The table lists mean nearest-neighbour distance, band gap and electron affinity for 14 films with (11-20) faces, calculated with PBE in SIESTA 5.4.2.

```json
[
  {"crystal": "YScO3(11-20)", "crystal structure": "P3m1", "film": "5.3 Å", "mean nearest-neighbour distance (Å)": 2.049, "band gap (eV)": 3.2, "electron affinity (eV)": 0.950},
  {"crystal": "LaCuO2(11-20)", "crystal structure": "R-3m", "film": "3.8 Å", "mean nearest-neighbour distance (Å)": 1.923, "band gap (eV)": 2.6, "electron affinity (eV)": 1.498},
  {"crystal": "Zn2SeS(11-20)", "crystal structure": "P3m1", "film": "7.9 Å", "mean nearest-neighbour distance (Å)": 2.366, "band gap (eV)": 2.5, "electron affinity (eV)": 3.642},
  {"crystal": "CdZnS2(11-20)", "crystal structure": "R3m", "film": "7.9 Å", "mean nearest-neighbour distance (Å)": 2.382, "band gap (eV)": 2.2, "electron affinity (eV)": 3.826},
  {"crystal": "MgZnHgS3(11-20)", "crystal structure": "P3m1", "film": "6.0 Å", "mean nearest-neighbour distance (Å)": 2.404, "band gap (eV)": 2.1, "electron affinity (eV)": 3.604},
  {"crystal": "Cd2PCl(11-20)", "crystal structure": "P3m1", "film": "4.3 Å", "mean nearest-neighbour distance (Å)": 2.499, "band gap (eV)": 2.0, "electron affinity (eV)": 3.459},
  {"crystal": "ZnO(11-20)", "crystal structure": "wurtzite", "film": "8.2 Å", "mean nearest-neighbour distance (Å)": 1.948, "band gap (eV)": 1.6, "electron affinity (eV)": 4.344},
  {"crystal": "BaAg2S2(11-20)", "crystal structure": "P-3m1", "film": "4.4 Å", "mean nearest-neighbour distance (Å)": 2.620, "band gap (eV)": 1.5, "electron affinity (eV)": 2.265},
  {"crystal": "Hg2TeSe(11-20)", "crystal structure": "P3m1", "film": "6.9 Å", "mean nearest-neighbour distance (Å)": 2.709, "band gap (eV)": 1.4, "electron affinity (eV)": 3.867},
  {"crystal": "InBP2(11-20)", "crystal structure": "P3m1", "film": "3.6 Å", "mean nearest-neighbour distance (Å)": 2.068, "band gap (eV)": 1.0, "electron affinity (eV)": 4.177},
  {"crystal": "Ga2SbP(11-20)", "crystal structure": "–", "film": "8 Å, Sb at the surface", "mean nearest-neighbour distance (Å)": 2.449, "band gap (eV)": 0.8, "electron affinity (eV)": 3.719},
  {"crystal": "Ga2PN(11-20)", "crystal structure": "R3m", "film": "5.3 Å", "mean nearest-neighbour distance (Å)": 2.049, "band gap (eV)": 0.7, "electron affinity (eV)": 4.406},
  {"crystal": "Bi(11-20)", "crystal structure": "R-3m", "film": "6.9 Å", "mean nearest-neighbour distance (Å)": 2.976, "band gap (eV)": 0.2, "electron affinity (eV)": 4.085},
  {"crystal": "AlGaSbP(11-20)", "crystal structure": "R3m", "film": "6.2 Å", "mean nearest-neighbour distance (Å)": 2.464, "band gap (eV)": 0.2, "electron affinity (eV)": 4.689}
]
```

As a rule, the entries with larger electron affinities show smaller band gaps. Compare CdZnS2(11-20) with BaAg2S2(11-20): electron affinity 3.826 eV and 2.265 eV, band gap 2.2 eV and 1.5 eV. Here the larger electron affinity comes with the larger band gap. Mean electron affinity: 2.264 eV for the 3 entries that contain oxygen, 3.794 eV for the rest. The electron affinity is largest for AlGaSbP(11-20) at 4.689 eV and smallest for YScO3(11-20) at 0.950 eV.